### Computed distance to the site's neighbours and maximum gap near the Fermi level for a set of point defects in crystals that contain nitrogen

Here you find 7 point defects in crystals that contain nitrogen with their distance to the site's neighbours and maximum gap near the Fermi level, each calculated with r2SCAN in the unnamed code.

| crystal | crystal structure | defect | mean distance to neighbours (Å) | max. gap near the Fermi level (eV) |
|---|---|---|---|---|
| GaInN2 | P-4m2 | 25% Eu, −0.5% biaxial strain in the (001) plane | 2.234 | 0.302 |
| SrN6 | Fddd | Si-doped, cell of 42 atoms | 1.648 | 1.209 |
| YScInN3 | P3m1 | Ba-doped, cell of 36 atoms | 2.587 | 1.325 |
| Sc2GaInN4 | P3m1 | Se-doped, cell of 32 atoms | 2.554 | 1.333 |
| Mg3BN3 | P6_3/mmc | Ga-doped, cell of 56 atoms | 1.732 | 1.605 |
| BN | – | 6.25% Si, sheet | 1.702 | 2.345 |
| GaN | wurtzite | 2.78% Re | 2.024 | 2.395 |

The distance to the site's neighbours goes up and down with no clear dependence on the maximum gap near the Fermi level. The 3 crystals that contain indium have a mean distance to the site's neighbours of 2.458 Å. The others average 1.776 Å.